For this exercise we calculated the density, volume per atom and band gap of 14 crystals of space group Fm-3m that contain cadmium with PBE, using GPAW, and collected the results in the table.

| crystal | density (g/cm³) | volume per atom (Å³) | band gap (eV) |
|---|---|---|---|
| Sr3Cd | 3.7 | 41.8 | 0.00 |
| Li6CdCl8 | 2.5 | 19.0 | 4.20 |
| Cs2CdFeGe6N6 | 3.2 | 31.0 | 1.43 |
| NaCd3 | 6.5 | 23.1 | 0.00 |
| Ba2CdOsO6 | 7.5 | 14.8 | 0.00 |
| Cs2CdFeC6N6 | 3.1 | 19.7 | 4.08 |
| RbKCd2F6 | 4.3 | 17.9 | 3.07 |
| Na6CdCl8 | 2.4 | 24.5 | 4.12 |
| CdCu6Cl8 | 4.6 | 18.7 | 0.25 |
| CsRbCd2F6 | 5.0 | 18.4 | 3.18 |
| Cs2CdHgF6 | 5.9 | 19.6 | 1.86 |
| Cd2CoTeO6 | 6.9 | 12.2 | 0.00 |
| Cs2CdFeSi6N6 | 2.5 | 28.3 | 1.71 |
| K6CdCl8 | 2.1 | 33.2 | 4.09 |

- Crystals with a higher density mostly have a smaller band gap, although this is a tendency rather than a strict rule.
- The tendency does not hold for CsRbCd2F6 and Cs2CdFeGe6N6. The density of CsRbCd2F6 is higher, 5.0 g/cm³ against 3.2 g/cm³, but its band gap, 3.18 eV, is larger than that of Cs2CdFeGe6N6, 1.43 eV.
- Averaged over the 4 crystals that contain chlorine, the band gap is 3.17 eV. For the remaining crystals the average is 1.53 eV.